# Table of density of states near the Fermi level and defect formation energy for point defects in crystals that contain platinum

This table holds the density of states near the Fermi level and defect formation energy that I calculated for 11 point defects in crystals that contain platinum. The calculations were done with PBE in CP2K 2026.2.

| crystal | crystal structure | defect | DOS within 0.4 eV of the Fermi level (states/eV per atom) | defect formation energy (eV) |
|---|---|---|---|---|
| Zr6Ga2Pt | P-62m | Pt-on-Ga antisite, cell of 27 atoms | 1.091 | -0.16 |
| PtIrW2 | Pmm2 | Pt-on-W antisite (site 2 of 2), cell of 32 atoms | 0.601 | 0.49 |
| BaPtSb | P-6m2 | Sb interstitial, cell of 25 atoms | 0.441 | 1.38 |
| Ni2PdPtSi4 | Pm | Si-on-Pt antisite, cell of 32 atoms | 0.352 | 3.00 |
| CdPt2Sn | P-6m2 | Sn vacancy, cell of 31 atoms | 0.350 | 2.98 |
| PdPtGe2 | Pmn2_1 | Pd vacancy, cell of 31 atoms | 0.317 | 1.09 |
| Pd3PtSiGe3 | Pm | Ge interstitial, cell of 33 atoms | 0.308 | 3.35 |
| Pt2Si3 | P6_3/mmc | Si-on-Pt antisite, cell of 30 atoms | 0.299 | 2.80 |
| PdPtGe | Pm | Pt vacancy (site 2 of 3), cell of 26 atoms | 0.251 | 0.34 |
| Ni3Pd2Pt3Si4 | Pm | Pd vacancy (12-fold site), cell of 23 atoms | 0.244 | 1.37 |
| Al3CuPt | P3m1 | Cu vacancy, cell of 29 atoms | 0.228 | 0.86 |

No clear connection between the density of states near the Fermi level and the defect formation energy shows up in these results. Here every defect is neutral, and the energies count atoms as exchanged with the pure elements.